Values of minimum direct gap and effective hole mass calculated for crystals that contain strontium

Below are the minimum direct gap and effective hole mass of 10 crystals that contain strontium, obtained from r2SCAN calculations in the unnamed plane-wave code.

```
crystal    structure  minimum direct gap (eV)  hole mass (mₑ)
SrZrO3        I4/mcm                    4.302             2.3
SrAlGaSe4     P4/nbm                    2.597             0.7
SrCaTi2O6       Amm2                    2.835             1.2
Sr2ZnBiP      P2_1/m                    0.683             0.1
SrWS4         I4_1/a                    1.505             1.5
SrMgO4          I422                    3.494             1.4
Sr2MgSb2      Cmc2_1                    1.481             0.3
SrZn2O3         Immm                    2.533             1.0
Ba2Sr2P2O     I4/mmm                    0.932             0.4
Sr2HfSnO6      Fm-3m                    4.862             1.2
```

Crystals with a larger minimum direct gap tend to have a larger effective hole mass as well. SrCaTi2O6 is an exception: its minimum direct gap is larger than that of SrWS4 (2.835 eV against 1.505 eV), yet its effective hole mass is smaller (1.2 mₑ against 1.5 mₑ).